The table below lists the volume per atom, band gap, elastic constant C11 and Young's modulus of 9 crystals of space group P6_3mc, all calculated with PBEsol in Quantum ESPRESSO 7.5.

```
crystal,volume per atom (Å³),band gap (eV),C11 (GPa),Young's modulus (GPa)
TiSi2C3,11.16,1.093,385.87,222.64
VAlC2,11.50,0.568,293.43,164.10
LiFeN,10.40,0.152,292.48,125.06
LiRuN,12.37,0.304,280.25,93.84
VInC2,13.60,0.589,228.84,125.33
Sc2SeSO,17.36,0.357,180.62,118.85
ZnHgSe2,25.49,0.000,78.16,50.77
NaSnAs,26.98,0.207,69.40,44.22
MgHgTe2,34.03,0.238,58.43,32.92
```

Of the crystals in the table, TiSi2C3 has the highest elastic constant C11 (385.87 GPa) and MgHgTe2 has the lowest elastic constant C11 (58.43 GPa). On the whole, crystals with a larger volume per atom have a lower elastic constant C11, although the pattern is not perfect. One exception concerns TiSi2C3 and LiFeN. The volume per atom is larger for TiSi2C3 (11.16 Å³) than for LiFeN (10.40 Å³), while the elastic constant C11 of TiSi2C3, at 385.87 GPa, is higher than that of LiFeN, at 292.48 GPa.